## Crystals of space group P6_3/mmc and their calculated mean nearest-neighbour distance, density, maximum zone-centre phonon frequency without LO shift and minimum optical phonon frequency

We list below the mean nearest-neighbour distance, density, maximum zone-centre phonon frequency without LO shift and minimum optical phonon frequency of 9 crystals of space group P6_3/mmc. None of these numbers is measured: all come from PET-MAD-S 1.6 calculations run in UPET.

```
crystal  mean nearest-neighbour distance (Å)  density (g/cm³)  max. phonon at Γ, no LO shift (cm⁻¹)  min. optical phonon at Γ (cm⁻¹)
HfTiSi                                2.6826            8.442                                   323                              118
AlInO3                                1.9382            5.801                                   799                               97
TiGe                                  2.5165            4.598                                   340                               95
Nb2AlC                                2.3535            6.416                                   615                               86
Zr2RuB                                2.5011            7.370                                   562                               68
Ti2SnC                                2.3475            6.279                                   567                               60
Pd2Pb                                 2.8570           12.249                                   253                              -64
K2InAs                                3.2528            3.463                                   134                              -64
LiTaS2                                2.3190            5.543                                   581                             -148
```

The density ranges from 3.463 g/cm³ for K2InAs up to 12.249 g/cm³ for Pd2Pb. In this table, the density and the minimum optical phonon frequency show no clear relation to each other.

When you read the phonon frequencies below, look first for negative numbers. By convention these denote imaginary frequencies, which show that the structure in this form is not stable.